Computed values of volume per atom, Poisson's ratio and bulk modulus for crystals of three elements

Listed here are 13 crystals of three elements together with their volume per atom, Poisson's ratio and bulk modulus, each value having been calculated at the PET-OMat-S level in UPET 0.3.1.

\begin{tabular}{lrrr}
\hline
crystal & volume per atom (Å³) & Poisson's ratio & bulk modulus (GPa) \\
\hline
TiNb4Ru5 (P4/mmm) & 15.79 & 0.3732 & 221.7 \\
Si3Ge3N8 (R3) & 10.68 & 0.2635 & 216.7 \\
PtIrGe (half-Heusler) & 16.44 & 0.3442 & 199.5 \\
YCoO3 (cubic perovskite) & 10.33 & 0.2639 & 169.6 \\
Zr3HfCu2 (P2/m) & 19.24 & 0.3159 & 104.7 \\
CrCoTe4 (P2\_1/c) & 22.24 & 0.2174 & 79.9 \\
ZrCuPb2 (P4/nmm) & 22.11 & 0.4182 & 76.7 \\
Hg2SeS (R-3m) & 23.09 & 0.3435 & 59.3 \\
Li3ZnAg4 (Im-3m) & 15.86 & 0.3699 & 54.8 \\
SiGe4Sn3 (P-43m) & 27.81 & 0.2495 & 50.4 \\
In4BSb5 (Cm) & 32.09 & 0.2805 & 43.3 \\
Hg2As3I (C2/c) & 28.66 & 0.3183 & 29.8 \\
Na4Ag5P3 (P-1) & 32.89 & 0.3559 & 25.4 \\
\hline
\end{tabular}

At the upper end of the range of volumes per atom stands Na4Ag5P3 with 32.89 Å³, and at the lower end YCoO3 with 10.33 Å³. A higher bulk modulus is usually accompanied by a smaller volume per atom in this table. Not every pair follows the trend. CrCoTe4, whose bulk modulus is higher than that of Li3ZnAg4 (79.9 GPa versus 54.8 GPa), has a volume per atom of 22.24 Å³, which is larger than the 15.86 Å³ found for Li3ZnAg4.